The table below lists the change in volume per atom and distance to the site's neighbours of 18 point defects in crystals that contain aluminium, calculated with PET-MAD-S 1.6 in UPET.

| crystal | crystal structure | defect | change in volume (%) | mean distance to neighbours (Å) |
|---|---|---|---|---|
| NbAlMo2 | Ama2 | 12.5% Ti | -0.412 | 2.914 |
| TiAl2 | I4_1/amd | Nb-doped, cell of 24 atoms | 0.183 | 2.835 |
| AlSb | zinc blende | 6.25% Te | 0.038 | 2.768 |
| Al2NiCu | P4/mmm | Pt-doped, cell of 32 atoms | 1.037 | 2.737 |
| ThAlRh | P-62m | Co-doped, cell of 27 atoms | -0.799 | 2.711 |
| AlInSbAs | Pmm2 | Cd-doped, cell of 32 atoms | 0.965 | 2.710 |
| Cr2Al | I4/mmm | 20% Si | -2.293 | 2.680 |
| LiAl | Fd-3m | 3.12% Zn | -0.547 | 2.666 |
| SrCaAl4Si4 | P2/m | 12.5% In | 1.825 | 2.657 |
| AlGa5As2P4 | P3m1 | Pb-doped, cell of 36 atoms | 2.189 | 2.655 |
| Al2CuRh | Pmm2 | Zn-doped, cell of 24 atoms | 1.007 | 2.639 |
| Al4Ga2As5P | Cm | Sb-doped, cell of 36 atoms | 1.487 | 2.588 |
| AlGa2SbP2 | P3m1 | Sn-doped, cell of 24 atoms | 3.037 | 2.546 |
| Al2SbP | Ima2 | As-doped, cell of 32 atoms | 0.693 | 2.497 |
| AlGaSbP | R3m | Ge-doped, cell of 32 atoms | -1.385 | 2.410 |
| AlCuSeS | R3m | 14.3% Pt | 0.358 | 2.404 |
| GaAlAs2 | P3m1 | Si-doped, −0.8% biaxial strain in the (0001) plane, cell of 36 atoms | -0.225 | 2.398 |
| Zr2AlC | P6_3/mmc | B-doped, cell of 32 atoms | 0.931 | 2.343 |

The change in volume per atom is largest for Sn-doped AlGa2SbP2 and smallest for Cr2Al with 20% Si, with values of 3.037 % and -2.293 %. No clear connection between the change in volume per atom and the distance to the site's neighbours can be seen among these crystals.